We calculated the band gaps of 11 crystals that contain phosphorus with HSE06@PBE in GPAW, and the table summarizes the results. Before these calculations, the structures were relaxed with a different method, PBE. The mean atomic mass is included for reference. It is fixed by the formula, not computed.

| crystal | structure | mean atomic mass (u) | band gap (eV) |
|---|---|---|---|
| Al2Ga2PN3 | Fmm2 | 33.3 | 1.976 |
| GaPO4 | C222_1 | 27.4 | 6.272 |
| AlGa3As3P | Cm | 61.5 | 1.412 |
| AlGa7As5P3 | Cm | 61.4 | 1.500 |
| Bi4PClO4 | C2/m | 96.6 | 0.998 |
| Ga2AsP | P3m1 | 61.3 | 1.427 |
| Ga2In3P5 | Imm2 | 63.9 | 1.396 |
| K4ZnP2 | R-3m | 40.5 | 1.570 |
| Ca3BiP | P-6m2 | 72.0 | 0.625 |
| Al2InP3 | R3 | 43.6 | 2.419 |
| Ga3AsP2 | Cc | 57.7 | 1.891 |

GaPO4 has the largest band gap in the table (6.272 eV), and Ca3BiP the smallest (0.625 eV). Crystals with a higher mean atomic mass mostly have a smaller band gap, though this is a tendency and not a strict rule. AlGa7As5P3 and Ga2AsP go against this trend. AlGa7As5P3 has the higher mean atomic mass of the two (61.4 u against 61.3 u), yet its band gap (1.500 eV) is larger than that of Ga2AsP (1.427 eV).